### Computed band gaps for a set of crystals that contain barium

Table 1 gives calculated values of band gaps for 10 crystals that contain barium. The calculations used AK13 and were run in VASP. The crystal structures were relaxed beforehand with r2SCAN. The mean atomic mass is included for reference. It is obtained from the formula rather than computed.

| crystal | structure | band gap (eV) | mean atomic mass (u) |
|---|---|---|---|
| BaSnO3 | R-3 | 4.148 | 60.81 |
| Ba2Ag2O3 | C2/m | 2.813 | 76.91 |
| Ba2Cu2O3 | C2/m | 2.805 | 64.25 |
| Ba2CuAgO3 | Cm | 2.491 | 70.58 |
| BaTiO3 | P4mm | 2.258 | 46.64 |
| BaSnO3 | cubic perovskite | 1.660 | 60.81 |
| BaP | P-6m2 | 1.617 | 84.15 |
| BaAs | P-6m2 | 1.158 | 106.13 |
| BaSb | P-6m2 | 1.043 | 129.55 |
| BaBi | P-6m2 | 0.556 | 173.16 |

- Of the crystals listed, BaSnO3 (R-3) has the largest band gap, at 4.148 eV. The smallest band gap belongs to BaBi, at 0.556 eV.
- Where the band gap is larger, the mean atomic mass is usually lower.
- Ba2Ag2O3 runs against this tendency when compared with BaSnO3 (cubic perovskite). Its band gap is larger, with 2.813 eV as opposed to 1.660 eV. Its mean atomic mass, however, is higher, with 76.91 u as opposed to 60.81 u.
- In the series BaP 1.617 eV, BaAs 1.158 eV, BaSb 1.043 eV, BaBi 0.556 eV, one element moves down a group while the rest stays fixed. The band gap falls at every step.